Below are 7 crystals of space group Fddd. For each one, unnamed-code calculations at the HISS level give the lattice parameter b, volume per atom and density shown.

| crystal | b (Å) | volume per atom (Å³) | density (g/cm³) |
|---|---|---|---|
| WSi2 | 7.799 | 13.12 | 10.1 |
| Al2Ru | 7.930 | 13.45 | 6.4 |
| VSi2 | 7.948 | 12.17 | 4.9 |
| TiSi2 | 8.202 | 13.66 | 4.2 |
| NbSi2 | 8.471 | 14.39 | 5.7 |
| TaSi2 | 8.535 | 14.39 | 9.1 |
| In2Co | 9.489 | 17.57 | 9.1 |

Sort the table by lattice parameter b, and the volume per atom mostly increases along with it. VSi2 does not fit this tendency: its lattice parameter b is larger than that of WSi2 (7.948 Å against 7.799 Å), yet its volume per atom is smaller, 12.17 Å³ against 13.12 Å³.